Here we have 8 crystals of space group Pmm2. Their minimum direct gaps were computed with PBEsol, using GPAW 26.7.0. For the structures, we relied on a prior relaxation with PBE. The mean atomic mass in the table is not a calculated result: it follows directly from the chemical formula.

```
crystal     mean atomic mass (u)  minimum direct gap (eV)
BaSrTi2O6                  41.67                     2.26
K2TaNbO6                   44.80                     2.05
MgCd2SnO4                  53.98                     1.66
MgCd2SnS4                  62.01                     1.64
KHf2BiO6                   70.11                     3.20
Mg3CdTe3S                  75.02                     1.31
MgCd2SnSe4                 85.46                     1.32
MgPbSeS                    85.63                     0.35
```

If you compare crystals two at a time, the one with the larger minimum direct gap mostly has the lower mean atomic mass. The tendency does not hold for KHf2BiO6 compared with K2TaNbO6. Although the minimum direct gap of KHf2BiO6 is larger, at 3.20 eV against 2.05 eV, its mean atomic mass of 70.11 u is higher than the 44.80 u of K2TaNbO6. Here the minimum direct gap decreases step by step as one element moves down its group: MgCd2SnO4 1.66 eV, MgCd2SnS4 1.64 eV, MgCd2SnSe4 1.32 eV. The largest minimum direct gap in the table belongs to KHf2BiO6 (3.20 eV), the smallest to MgPbSeS (0.35 eV). The 5 crystals that contain magnesium have a mean minimum direct gap of 1.26 eV, and the others one of 2.50 eV.